The elastic constant C33 and mean nearest-neighbour distance below were calculated for 11 crystals of three elements with PET-OMAD-S, using UPET. Mean atomic mass comes from the formula, not from the calculations.

| crystal | mean atomic mass (u) | C33 (GPa) | mean nearest-neighbour distance (Å) |
|---|---|---|---|
| GaCN2 (P6_3/mmc) | 27.44 | 365.67 | 1.4847 |
| MgGeN2 (R3m) | 31.24 | 293.24 | 1.8772 |
| MoSiC2 (P-4m2) | 37.01 | 339.02 | 1.9232 |
| ZrTa4C5 (R-3m) | 87.51 | 441.77 | 2.2278 |
| HfGeN2 (P-6m2) | 69.78 | 336.48 | 2.2576 |
| Al3InSb4 (P-4m2) | 85.35 | 70.49 | 2.6871 |
| SrAgP (P6_3/mmc) | 75.49 | 79.19 | 2.7582 |
| Zr2Ti3Nb (P-6m2) | 69.83 | 162.56 | 2.7719 |
| InMo3Te3 (P6_3/m) | 112.21 | 176.74 | 2.8336 |
| CaLi10Cd (P6/mmm) | 18.49 | 24.54 | 2.8970 |
| RbMgBi (P4/nmm) | 106.25 | 25.98 | 3.2419 |

Crystals with a higher elastic constant C33 mostly have a smaller mean nearest-neighbour distance. Against this tendency, the elastic constant C33 of InMo3Te3 exceeds that of Al3InSb4 (176.74 GPa against 70.49 GPa), while its mean nearest-neighbour distance is larger: 2.8336 Å against 2.6871 Å. The elastic constant C33 is highest for ZrTa4C5, at 441.77 GPa, and lowest for CaLi10Cd, at 24.54 GPa.